# Lattice parameter b and lattice parameter a for crystals of space group F222 that contain silicon

The table below lists 8 crystals of space group F222 that contain silicon with their lattice parameter b and lattice parameter a. All values were calculated with PET-MAD-S 1.6 in UPET.

```
crystal     b (Å)  a (Å)
ZrTiSi2Ge2   8.70   5.08
TiWSi2Ge2    8.66   4.77
ZrTiSi4      8.49   4.95
ZrTaSi4      8.47   4.94
TiSiGe       8.43   4.90
TiTaSi4      8.27   4.77
TiMoSi4      8.12   4.64
TiVSi4       8.05   4.64
```

Crystals with a larger lattice parameter a tend to have a larger lattice parameter b as well, though not in every case. An example that breaks the pattern: ZrTaSi4 (lattice parameter a 4.94 Å, lattice parameter b 8.47 Å) and TiWSi2Ge2 (lattice parameter a 4.77 Å, lattice parameter b 8.66 Å). Although the lattice parameter a of ZrTaSi4 is larger, its lattice parameter b is smaller. Averaged over the 3 crystals that contain zirconium, the lattice parameter a is 4.99 Å, compared with 4.74 Å for the rest.